A computational survey of effective hole mass, effective electron mass and band gap in crystals of space group Cm

The following table summarizes calculated effective hole mass, effective electron mass and band gap for 10 crystals of space group Cm. The calculations employed PBEsol as implemented in CP2K. Prior to these calculations, all structures had been relaxed using r2SCAN. The mean atomic mass listed in the table is derived from the composition rather than from the calculations.

```
crystal         hole mass (mₑ)  electron mass (mₑ)  band gap (eV)  mean atomic mass (u)
Ta4Nb2O15                1.935                 1.8           2.74                    55
Pb4TeSO10                1.567                 0.5           1.65                    72
ZrHfSN2                  0.462                 0.6           0.92                    66
ZrHfSi2O8                3.228                 2.0           4.44                    38
AlIn3B2N6                0.361                 0.2           0.73                    40
Zr3Hf3S2N6O              0.597                 0.6           1.20                    65
CdHg3Pb2Te4Se2           0.515                 0.2           0.47                   150
Hg2PbTe2Se               0.489                 0.1           0.35                   157
ZrSi2GeO8                2.689                 0.6           3.59                    29
ZrHfGe2O8                2.309                 0.5           3.54                    45
```

- The largest effective hole mass in the table, 3.228 mₑ, belongs to ZrHfSi2O8, and the smallest, 0.361 mₑ, to AlIn3B2N6.
- In general, the band gap is larger where the effective hole mass is larger, although the relation is not strict.
- One departure from the trend concerns CdHg3Pb2Te4Se2 and ZrHfSN2: the effective hole mass of CdHg3Pb2Te4Se2 is larger (0.515 mₑ versus 0.462 mₑ), yet its band gap (0.47 eV) is smaller than that of ZrHfSN2 (0.92 eV).
- Similarly, Hg2PbTe2Se and AlIn3B2N6 depart from the trend: although the effective hole mass of Hg2PbTe2Se is larger (0.489 mₑ compared with 0.361 mₑ), its band gap is smaller (0.35 eV versus 0.73 eV).
- Separating the 6 crystals that contain oxygen from the rest gives mean effective hole mass values of 2.054 mₑ and 0.457 mₑ, respectively.